**Calculated Fermi velocity, mean nearest-neighbour distance and lattice parameter c for crystals of space group Pmm2 that contain vanadium**

The numbers in this table are calculated, not measured: Fermi velocity, mean nearest-neighbour distance and lattice parameter c for 6 crystals of space group Pmm2 that contain vanadium, from LDA runs in VASP. The column for mean atomic mass is just taken from the formula, no calculation involved.

<table>
<tr><th>crystal</th><th>mean Fermi velocity (×10⁵ m/s)</th><th>mean atomic mass (u)</th><th>mean nearest-neighbour distance (Å)</th><th>c (Å)</th></tr>
<tr><td>La2ScV</td><td>2.04</td><td>93.4</td><td>3.07</td><td>5.67</td></tr>
<tr><td>TiVN2</td><td>2.24</td><td>31.7</td><td>2.05</td><td>4.80</td></tr>
<tr><td>VWC2</td><td>3.12</td><td>64.7</td><td>2.12</td><td>4.91</td></tr>
<tr><td>VWGe2</td><td>3.64</td><td>95.0</td><td>2.54</td><td>5.10</td></tr>
<tr><td>VWN2</td><td>4.04</td><td>65.7</td><td>2.09</td><td>4.80</td></tr>
<tr><td>TiVSi2</td><td>4.55</td><td>38.7</td><td>2.56</td><td>4.82</td></tr>
</table>

There is a general tendency for a larger mean nearest-neighbour distance to come with a larger lattice parameter c. Compare TiVSi2 with VWC2: mean nearest-neighbour distance is 2.56 Å and 2.12 Å, lattice parameter c is 4.82 Å and 4.91 Å. So TiVSi2 has the larger mean nearest-neighbour distance but the smaller lattice parameter c.